Calculated volume per atom and effective electron mass for crystals that contain hafnium

This table covers 11 crystals that contain hafnium. Its columns hold the volume per atom and effective electron mass, which we obtain from PBEsol calculations in GPAW.

| crystal | volume per atom (Å³) | electron mass (mₑ) |
|---|---|---|
| BaCaZrHfO6 (Pmmm) | 14.1 | 0.481 |
| Zr2HfPb3S9 (Cmmm) | 24.5 | 0.285 |
| ZrHf3Se8 (P1) | 22.2 | 0.555 |
| Zr2HfSiO8 (Amm2) | 10.6 | 0.775 |
| HfSi2CO8 (P3) | 15.1 | 0.648 |
| ZrHfO4 (P-4m2) | 11.0 | 0.794 |
| ZrHf3O8 (C222) | 14.0 | 0.607 |
| HfSi4GeN8 (I-4) | 10.8 | 0.506 |
| BaSrHf2O6 (Imm2) | 14.1 | 0.568 |
| HfSnPb2O6 (Pmm2) | 13.9 | 0.336 |
| HfGe3O8 (C2/m) | 10.2 | 0.286 |

- The effective electron mass is largest for ZrHfO4 and smallest for Zr2HfPb3S9: 0.794 mₑ against 0.285 mₑ.
- In this table, the effective electron mass and the volume per atom show no clear relation.
- With an effective electron mass of 0.285 mₑ for Zr2HfPb3S9 and 0.286 mₑ for HfGe3O8, the two are close. Their volume per atom is not: 24.5 Å³ and 10.2 Å³.
- On average, the effective electron mass is 0.643 mₑ for the 3 crystals that contain silicon and 0.489 mₑ for the others.